Using VASP 6.6.1 with r2SCAN, I obtained the Poisson's ratio, band gap, Young's modulus and Debye temperature of 9 crystals that contain indium, listed in the table below.

```
crystal,structure,Poisson's ratio,band gap (eV),Young's modulus (GPa),elastic Debye temperature (K)
AgInTe2,I-42d,0.345,0.5,38.6,162
InCuTe2,I-42d,0.310,0.4,56.9,204
AlGaIn2Sb4,P-4m2,0.262,0.4,69.2,238
In4GeBi2Te,I-42m,0.296,0.0,47.6,173
AlInAs2,Pmn2_1,0.268,1.1,92.4,312
In2PN,P-4m2,0.317,0.0,103.4,323
TiIn,P4/mmm,0.255,0.0,156.1,367
GaIn3P4,Pm,0.273,1.1,97.3,330
AlGaIn2P4,Pm,0.268,1.6,107.5,376
```

I obtain the highest Young's modulus for TiIn, with 156.1 GPa, and the lowest for AgInTe2, with 38.6 GPa. The Young's modulus and the Debye temperature mostly rise together in this table: a higher Young's modulus usually goes with a higher Debye temperature.

The tendency does not hold for In2PN and GaIn3P4. The Young's modulus of In2PN is higher (103.4 GPa, against 97.3 GPa for GaIn3P4). Its Debye temperature is lower (323 K, against 330 K). Separating the 3 crystals that contain tellurium from the rest gives mean Young's moduli of 47.7 GPa and 104.3 GPa, respectively.